We collect here the elastic constant C12, band gap, shear modulus and elastic constant C13 of 11 crystals of three elements. PBE calculations in VASP provide every value.

```
crystal  structure  C12 (GPa)  band gap (eV)  shear modulus (GPa)  C13 (GPa)
ZrNbN2      P4/mmm        258           0.00                141.7        132
HfTa2C3     I4/mmm        206           0.00                212.0        121
WMo3N4       P-6m2        205           0.00                218.7        198
TaInO2       P-6m2        111           0.00                 54.0         -8
TiGaCu6     P4/mmm        107           0.00                 36.1        124
TaSi3C4       P3m1        106           0.00                119.0         79
Mg3ZnO4       P3m1        100           2.08                 47.0         75
Al2CuAg        R3m         73           0.00                 38.7         66
LuInN2      P4/mmm         67           0.00                112.8        100
ZrGeTe      P4/nmm         48           0.00                 32.2         40
Mg3Se2S       P3m1         36           2.59                 17.3         31
```

TaInO2 has the lowest elastic constant C13 of the set and WMo3N4 the highest, with -8 GPa and 198 GPa. Crystals with a higher shear modulus tend to have a higher elastic constant C13 as well. TaInO2 and TiGaCu6 run against this trend: TaInO2 has the higher shear modulus (54.0 GPa against 36.1 GPa), yet its elastic constant C13 is lower, -8 GPa against 124 GPa. The 3 crystals that contain nitrogen have a mean elastic constant C13 of 143 GPa, the others one of 66 GPa.

PBE usually gives band gaps that are smaller than the measured values.